The formation energies shown here for 9 crystals of four elements were not measured but calculated, with PBE as implemented in GPAW. Values of the mean atomic mass were taken from the chemical formula and did not come from the calculations.

\begin{tabular}{lrr}
\hline
crystal & formation energy (eV/atom) & mean atomic mass (u) \\
\hline
HfTaGe2O8 (C222) & -2.2382 & 53 \\
Ni3Ag2PdSn2 (Pm) & -0.0701 & 92 \\
Li4CdPdPb2 (R3m) & -0.3593 & 83 \\
In6TeC3S2 (Cm) & 0.3094 & 76 \\
Ni2AsPS2 (P2\_1) & -0.3502 & 48 \\
GaIn2Sb2As (Cm) & -0.1781 & 103 \\
ZnCdGeO4 (Pmma) & -1.3410 & 45 \\
NaY2Zn8In (Pmm2) & -0.2221 & 70 \\
MnFeCoS4 (Imma) & -0.4420 & 43 \\
\hline
\end{tabular}

On the whole, the formation energy increased with the mean atomic mass, so that crystals with a higher mean atomic mass mostly had a higher formation energy. A comparison of HfTaGe2O8 and MnFeCoS4 gave a contrary result: HfTaGe2O8 had a higher mean atomic mass (53 u, against 43 u for MnFeCoS4), but its formation energy was lower (-2.2382 eV/atom, against -0.4420 eV/atom). Of the crystals in the table, In6TeC3S2 had the highest formation energy, at 0.3094 eV/atom, and HfTaGe2O8 the lowest, at -2.2382 eV/atom.